The ionisation energy and band gap of 6 sheets that contain sulfur, calculated at the PBE+D3 level with PySCF, are listed in the table. The geometries used here were obtained from an earlier relaxation with PBE+D3(BJ).

\begin{tabular}{lrrr}
\hline
crystal & form & ionisation energy (eV) & band gap (eV) \\
\hline
SnS2 & 3 layers & 6.65 & 1.3 \\
InS & 2 layers & 6.24 & 1.4 \\
GaS & 2 layers & 5.85 & 2.1 \\
GaInSeS & 2 layers & 5.76 & 1.1 \\
Sb2S3 & 3 layers & 5.73 & 0.4 \\
Sb4Se3S3 & 2 layers & 5.13 & 0.9 \\
\hline
\end{tabular}

The upper end of the ionisation energy range is occupied by SnS2 (6.65 eV) and the lower end by Sb4Se3S3 (5.13 eV). In most cases, the band gap is larger where the ionisation energy is higher. This tendency is not followed by SnS2 and GaS. Although the ionisation energy of SnS2 is higher (6.65 eV against 5.85 eV), its band gap of 1.3 eV is smaller than the 2.1 eV of GaS. Similar ionisation energies are obtained for GaInSeS and Sb2S3 (5.76 eV against 5.73 eV), whereas their band gaps are clearly distinct (1.1 eV against 0.4 eV).